The table lists volume per atom, maximum zone-centre phonon frequency without LO shift and minimum optical phonon frequency for 7 crystals of space group Pmm2 that contain tin, all computed with PET-OMAD-S in UPET.

```
crystal	volume per atom (Å³)	max. phonon at Γ, no LO shift (cm⁻¹)	min. optical phonon at Γ (cm⁻¹)
GeSn6C5	17.55	634	65
Si7Sn	21.52	491	70
Cu6SiSn	12.69	273	74
Ge5Sn7	29.56	228	31
Cu6SnSb	14.02	212	80
CuAg2Sn	16.75	181	68
Ag2AuSn	18.77	175	35
```

The largest volume per atom belongs to Ge5Sn7 (29.56 Å³) and the smallest to Cu6SiSn (12.69 Å³). Where the volume per atom is larger, the minimum optical phonon frequency is mostly lower. Si7Sn breaks the pattern relative to GeSn6C5, with a larger volume per atom (21.52 Å³ vs 17.55 Å³) but a higher minimum optical phonon frequency (70 cm⁻¹ vs 65 cm⁻¹).